# Computed effective electron mass and mean nearest-neighbour distance for a set of crystals of space group Cm

This table gathers calculated values of the effective electron mass and mean nearest-neighbour distance for 14 crystals of space group Cm. All of them come from LDA calculations run in SIESTA.

| crystal | electron mass (mₑ) | mean nearest-neighbour distance (Å) |
|---|---|---|
| AlB3N4 | 0.458 | 1.5899 |
| AlB2PN2 | 0.563 | 1.5907 |
| B4PN3 | 0.426 | 1.6185 |
| In2SiSnO7 | 0.275 | 1.8333 |
| Ga5InN6 | 0.158 | 1.9450 |
| GaInN2 | 0.087 | 1.9888 |
| Rb3TaNb2O9 | 0.504 | 2.1029 |
| Zn2SeS | 0.135 | 2.3435 |
| Zn4TeS3 | 0.153 | 2.3544 |
| ZnHgS2 | 0.084 | 2.3820 |
| Ga3Se2S | 0.125 | 2.3877 |
| AlGa4Sb2As2P | 0.048 | 2.4441 |
| ZnPb3Se2S2 | 0.319 | 2.5741 |
| In3Se2S | 0.066 | 2.5789 |

Of the crystals in the table, AlB2PN2 has the largest effective electron mass, at 0.563 mₑ, and AlGa4Sb2As2P the smallest effective electron mass, at 0.048 mₑ. Comparing the columns shows that a smaller mean nearest-neighbour distance mostly accompanies a larger effective electron mass, even if the pattern has exceptions. One exception is ZnPb3Se2S2 compared with GaInN2. Although the effective electron mass of ZnPb3Se2S2 is larger, at 0.319 mₑ against 0.087 mₑ, its mean nearest-neighbour distance of 2.5741 Å is larger than the 1.9888 Å of GaInN2.

It should be kept in mind that these results do not show whether the crystals can all be made, as some are purely theoretical.